## Calculated maximum atomic spin moment and density of states near the Fermi level: point defects in crystals that contain nickel

For each of 10 point defects in crystals that contain nickel, the table gives maximum atomic spin moment and density of states near the Fermi level. These are PBE results obtained with Quantum ESPRESSO.

```
crystal    crystal structure                                          defect  max. spin moment of an atom (μB)  DOS within 0.4 eV of the Fermi level (states/eV per atom)
Li2MnNiO4              I-4m2             Ni-on-Mn antisite, cell of 32 atoms                               2.9                                                        0.3
FeNiB2                  Amm2                      Co-doped, cell of 24 atoms                               1.1                                                        0.5
TiNiSi2               P4/mmm                      Fe-doped, cell of 32 atoms                               1.1                                                        0.5
MnNiGe              P6_3/mmc  25% Al, −2% biaxial strain in the (0001) plane                               2.9                                                        0.7
Fe5Ni4Pt                P2/m                                          25% Cu                               2.8                                                        0.7
Fe2Ni                 I4/mmm                                          20% Zn                               2.6                                                        0.8
FeNiPt2               P4/mmm                                        12.5% Al                               3.1                                                        1.0
MnCo4Ni3               P-4m2                                        16.7% Cu                               3.0                                                        1.1
Ni7Pt                  Fm-3m                                        14.3% Au                               0.6                                                        1.5
NiPd                    R-3m             Ni-on-Pd antisite, cell of 32 atoms                               0.9                                                        1.5
```

FeNiPt2 with 12.5% Al has the largest maximum atomic spin moment in the table (3.1 μB), Ni7Pt with 14.3% Au the smallest (0.6 μB). In this table, density of states near the Fermi level does not follow maximum atomic spin moment in any clear way. Crystals that contain manganese (3 of them) average 2.9 μB in maximum atomic spin moment. The remaining crystals average 1.7 μB.